Table of maximum gap near the Fermi level and maximum shift of a host atom for point defects in crystals that contain sulfur

For 8 point defects in crystals that contain sulfur, the maximum gap near the Fermi level and maximum shift of a host atom were calculated with PBE+D3(BJ) in Quantum ESPRESSO and collected in the table below.

```
crystal    crystal structure                                                                    defect  max. gap near the Fermi level (eV)  max. shift of a host atom (Å)
SnSeS                   P3m1                                Se vacancy (site 1 of 4), cell of 35 atoms                                 0.3                            0.6
BiSCl                   Pnma                                          S interstitial, cell of 25 atoms                                 1.2                            0.7
Ga4Se3S                 P3m1                                         Li interstitial, cell of 33 atoms                                 0.9                            0.2
In2SeS                   R3m                                        Se-on-S antisite, cell of 28 atoms                                 0.5                            0.0
SnS2               CdI2 type  S interstitial, +1% biaxial strain in the (0001) plane, cell of 28 atoms                                 0.5                            0.6
Ga3InSe3S               P3m1                                         In interstitial, cell of 33 atoms                                 0.8                            0.4
In4Se3S                 P3m1                                Se vacancy (site 2 of 3), cell of 31 atoms                                 0.4                            0.3
GaIn3Se3S               P3m1                                       In-on-Ga antisite, cell of 32 atoms                                 0.4                            0.2
```

No crystal in the table exceeded the S interstitial in BiSCl in maximum gap near the Fermi level, which came to 1.2 eV, and none fell below the Se vacancy in SnSeS, at 0.3 eV. In these data, the maximum shift of a host atom did not follow the maximum gap near the Fermi level in any recognisable way.